## Summary of longitudinal speed of sound and transverse speed of sound in crystals that contain indium

For 12 crystals that contain indium, longitudinal speed of sound and transverse speed of sound were calculated with PET-OMat-S in UPET and are tabulated below.

```
crystal,structure,longitudinal speed of sound (km/s),transverse speed of sound (km/s)
Al2GaInN4,P-42m,7.639,4.388
InCuSn,P3m1,2.777,0.884
AlIn3Co2Ni2,I4mm,4.501,2.032
YIn2N3,C2/c,6.168,3.479
Ga2InN3,P-3m1,6.606,3.743
LiCe2ZnIn2,P-6m2,3.569,2.064
Al3InNi4,Im-3m,5.769,2.973
In2Cu,antifluorite,3.354,1.708
LuInCuAu,F-43m,3.245,1.470
LiIn2Ir,Heusler,3.788,1.868
ScAlGa4In2As8,Pm,4.322,2.315
AlIn2As2P,Cm,4.632,2.606
```

A higher longitudinal speed of sound mostly goes with a higher transverse speed of sound. An exception: AlIn3Co2Ni2 has the higher longitudinal speed of sound (4.501 km/s against 3.569 km/s for LiCe2ZnIn2) but a lower transverse speed of sound (2.032 km/s against 2.064 km/s). Al2GaInN4 shows the highest longitudinal speed of sound here (7.639 km/s), while InCuSn shows the lowest (2.777 km/s).